So far, 11 crystals of space group R3 have been calculated with PBE in VASP 6.6.1, and their minimum direct gaps are listed in the table. Unlike the other columns, the mean atomic mass comes from the formula and not from the calculations.

| crystal | minimum direct gap (eV) | mean atomic mass (u) |
|---|---|---|
| Li7NbO6 | 3.97 | 16.96 |
| NaTeH6O6F | 3.77 | 18.11 |
| NaNb2HO6 | 2.91 | 30.58 |
| Li2GeTeO6 | 1.86 | 31.01 |
| Li2SnTeO6 | 1.86 | 35.62 |
| BaAl2SnO6 | 1.80 | 40.60 |
| HfTiAlCuO6 | 1.08 | 41.29 |
| Li2PbTeO6 | 1.14 | 44.47 |
| Al2SnPbO6 | 2.21 | 47.59 |
| BaCdSn2O6 | 1.44 | 58.32 |
| Pt3PO4F3 | 0.62 | 67.02 |

At 3.97 eV, the minimum direct gap of Li7NbO6 is the largest in the set, while Pt3PO4F3 comes lowest with 0.62 eV. Crystals with a higher mean atomic mass mostly have a smaller minimum direct gap, though not in every case. Against this trend, Al2SnPbO6 has a higher mean atomic mass than BaAl2SnO6 (47.59 u and 40.60 u), but its minimum direct gap of 2.21 eV is larger than the 1.80 eV of BaAl2SnO6. In the comparison of BaCdSn2O6 with HfTiAlCuO6, we found a further exception. Here BaCdSn2O6 has the higher mean atomic mass (58.32 u versus 41.29 u for HfTiAlCuO6), and still its minimum direct gap is larger (1.44 eV versus 1.08 eV).

From calculations of this kind alone, it cannot be said whether every one of these crystals can be made. Some exist only on paper.